## Electron affinity and band gap of films that contain selenium

Below are the electron affinity and band gap of 10 films that contain selenium. The values come from PBE calculations done in CP2K, not from measurement. All structures were first relaxed with PBEsol and then used as they were.

```
crystal           crystal structure   film  electron affinity (eV)  band gap (eV)
Hg5TeSe2S2(100)                Imm2  6.5 Å                     4.5          0.533
OsSe2(001)                     Pa-3  5.9 Å                     4.5          0.229
Sc2Sb2Te5Se(010)                 Cm  6.0 Å                     4.5          0.380
InCuSe2(110)                  I-42d  8.2 Å                     4.3          0.696
PdPtSe4(010)                 P2_1/c  5.9 Å                     4.2          0.955
BaTiAg2Se4(010)                I222  3.7 Å                     4.2          1.465
ZnHgSeS(11-20)                  R3m  4.1 Å                     3.9          1.787
MgZnSe2(11-20)                 P3m1  6.1 Å                     3.5          2.513
SnPb4Se5(100)                I4/mmm  4.3 Å                     3.4          1.340
LaCuSeO(100)                 P4/nmm  8.0 Å                     2.0          1.558
```

- Of all entries, MgZnSe2(11-20) has the largest band gap (2.513 eV), while OsSe2(001) has the smallest (0.229 eV).
- In most cases, the crystal with the larger electron affinity has the smaller band gap.
- Compare ZnHgSeS(11-20) and SnPb4Se5(100): ZnHgSeS(11-20) has a larger electron affinity, 3.9 eV against 3.4 eV, and still its band gap of 1.787 eV is larger than the 1.340 eV of SnPb4Se5(100).